Calculations with PBE in SIESTA gave the density of states near the Fermi level and defect formation energy of the 15 silicon vacancies listed here.

```
crystal      crystal structure                                                defect  DOS within 0.4 eV of the Fermi level (states/eV per atom)  defect formation energy (eV)
HfTiSi4                   Amm2            Si vacancy (site 3 of 4), cell of 29 atoms                                                       0.30                         1.423
NiPtSi                    P3m1  Si vacancy (next to 3 Ni and 4 Pt), cell of 23 atoms                                                       0.45                         2.638
Si2Sn3                    R-3m           Si vacancy (next to 4 Sn), cell of 29 atoms                                                       0.24                         0.746
NiPdSi2                 Pmn2_1            Si vacancy (site 2 of 2), cell of 31 atoms                                                       0.29                         1.341
Si3Ge3Sn2C2                 P1            Si vacancy (site 3 of 3), cell of 29 atoms                                                       0.12                        -0.668
Ni4Si3Ge                    Pm  Si vacancy (next to 6 Ni and 2 Si), cell of 31 atoms                                                       0.33                         2.016
NiPt3Si4                  I4mm  Si vacancy (next to 1 Ni and 5 Pt), cell of 31 atoms                                                       0.20                         0.889
CoNi3Si8                 Pm-3m                          Si vacancy, cell of 23 atoms                                                       0.28                         1.528
Ni2RuMo3Si3               P3m1  Si vacancy (next to 1 Ni and 3 Ru), cell of 35 atoms                                                       0.55                         1.739
Li15Si4                  I-43d                          Si vacancy, cell of 37 atoms                                                       0.19                         0.003
TaSi2                   P6_222                          Si vacancy, cell of 26 atoms                                                       0.31                         2.206
TaSiC2                    P3m1            Si vacancy (site 1 of 3), cell of 35 atoms                                                       0.32                         3.492
ZrTi3Si3Ge                  Pm            Si vacancy (site 2 of 3), cell of 31 atoms                                                       0.56                         2.696
FeNiSi4                   R-3m            Si vacancy (4-fold site), cell of 23 atoms                                                       0.51                         2.140
TaPt4MoSi6                  Pm            Si vacancy (site 1 of 6), cell of 23 atoms                                                       0.37                         2.577
```

Crystals with a higher defect formation energy mostly had a higher density of states near the Fermi level as well. Against this tendency, the density of states near the Fermi level of the Si vacancy in TaSiC2 (0.32 states/eV per atom) was lower than that of the Si vacancy in Ni2RuMo3Si3 (0.55 states/eV per atom), even though its defect formation energy was higher (3.492 eV against 1.739 eV). The 3 crystals that contain tantalum had a mean defect formation energy of 2.758 eV, the others one of 1.374 eV.

Each defect was neutral, and its energy was calculated for atoms exchanged with the pure elements.